For 9 crystals that contain hafnium, the electron–phonon coupling constant and elastic constant C11 were calculated with the unnamed code at the PBEsol level and are given in the table.

```
crystal    structure  electron–phonon coupling λ  C11 (GPa)
HfTi2C3        P-3m1                       0.206     498.10
HfNb3N4        P-6m2                       0.210     601.15
HfTiC2        P4/mmm                       0.229     494.47
Hf2GaC          R-3m                       0.275     315.08
HfTaV2Ge2       P4mm                       0.314     232.40
Hf2InN      P6_3/mmc                       0.329     286.58
HfNbC2      I4_1/amd                       0.522     642.19
Hf2TiCN2       P-3m1                       0.674     511.76
HfMo3N4        P-6m2                       1.215     560.84
```

No clear relation between the electron–phonon coupling constant and the elastic constant C11 can be seen in this table. HfNbC2 has the highest elastic constant C11 (642.19 GPa) and HfTaV2Ge2 the lowest (232.40 GPa).